**Sheets that contain bismuth, calculated minimum direct gap, electron affinity and ionisation energy**

This table holds calculated minimum direct gap, electron affinity and ionisation energy for 8 sheets that contain bismuth. The calculations used HSE06 and were run in VASP. Structures were taken from an earlier relaxation with PBEsol.

\begin{tabular}{lrrr}
\hline
crystal & minimum direct gap (eV) & electron affinity (eV) & ionisation energy (eV) \\
\hline
BiBrO & 4.1 & 4.50 & 7.9 \\
LiBiBr4 & 3.6 & 4.26 & 7.6 \\
AgBiCl4 & 3.0 & 4.26 & 7.2 \\
Bi2PICl2 & 1.9 & 3.66 & 5.6 \\
ScBiTe2Se & 1.4 & 4.37 & 5.7 \\
Bi2Sb2Te5S & 1.4 & 4.25 & 5.3 \\
BiSb3Se6 & 1.3 & 4.77 & 5.8 \\
ZnBiSbTe4 & 1.2 & 4.24 & 5.0 \\
\hline
\end{tabular}

BiSb3Se6 has the largest electron affinity in the table, at 4.77 eV. Bi2PICl2 has the smallest, at 3.66 eV. A higher ionisation energy tends to go with a larger electron affinity. This is a tendency, not a strict rule. An exception: LiBiBr4 has a higher ionisation energy than BiSb3Se6 (7.6 eV against 5.8 eV), yet its electron affinity of 4.26 eV is smaller than the 4.77 eV of BiSb3Se6.